## Minimum direct gap and density for a set of crystals that contain titanium

The table below lists the minimum direct gap and density of 13 crystals that contain titanium, all calculated with PW91 in VASP.

| crystal | minimum direct gap (eV) | density (g/cm³) |
|---|---|---|
| TiGe (zinc blende) | 0.24 | 4.00 |
| TiNiSn (half-Heusler) | 1.13 | 7.09 |
| TiSi3O8 (P2/m) | 1.17 | 4.15 |
| TiNiGe (half-Heusler) | 1.31 | 6.53 |
| ZrHfTiO6 (P3m1) | 1.92 | 7.27 |
| Ba2TiSnO6 (P4/mmm) | 1.96 | 6.43 |
| HfTiPb2O6 (Amm2) | 2.24 | 8.85 |
| ZrTiO4 (P-4m2) | 2.35 | 5.19 |
| SrTiSnPbO6 (Pmmm) | 2.52 | 7.04 |
| HfTiO4 (P2_12_12) | 2.57 | 7.03 |
| SrCaTiSnO6 (Pmmm) | 2.94 | 5.06 |
| BaTiO3 (R3m) | 2.99 | 5.75 |
| MgTiO3 (R-3) | 3.50 | 3.80 |

The density does not follow the minimum direct gap in any clear way in this set. For the 3 crystals that contain hafnium, the mean density is 7.72 g/cm³. The rest of the table averages 5.50 g/cm³.

With PW91, volumes usually come out slightly larger than measured, so the densities are slightly too low.